We run GPAW with LDA+SOC on 8 crystals of two elements and report their calculated minimum direct gaps in the table. A relaxation with r2SCAN precedes these calculations and fixes the structures. The mean atomic mass does not come from the calculations but follows from the formula.

| crystal | mean atomic mass (u) | minimum direct gap (eV) |
|---|---|---|
| SiGe (wurtzite) | 50.36 | 0.30 |
| Ca2Ge (antifluorite) | 50.93 | 0.52 |
| Ga2Te5 (I4/m) | 111.06 | 0.91 |
| LiC (Immm) | 9.48 | 3.52 |
| GaP (zinc blende) | 50.35 | 1.67 |
| NaBr (rock salt) | 51.45 | 3.67 |
| Si7Ge (P-43m) | 33.65 | 0.27 |
| GaAs (zinc blende) | 72.32 | 0.19 |

We find no clear link between the mean atomic mass and the minimum direct gap in this set. The minimum direct gap reaches its maximum for NaBr (3.67 eV) and its minimum for GaAs (0.19 eV).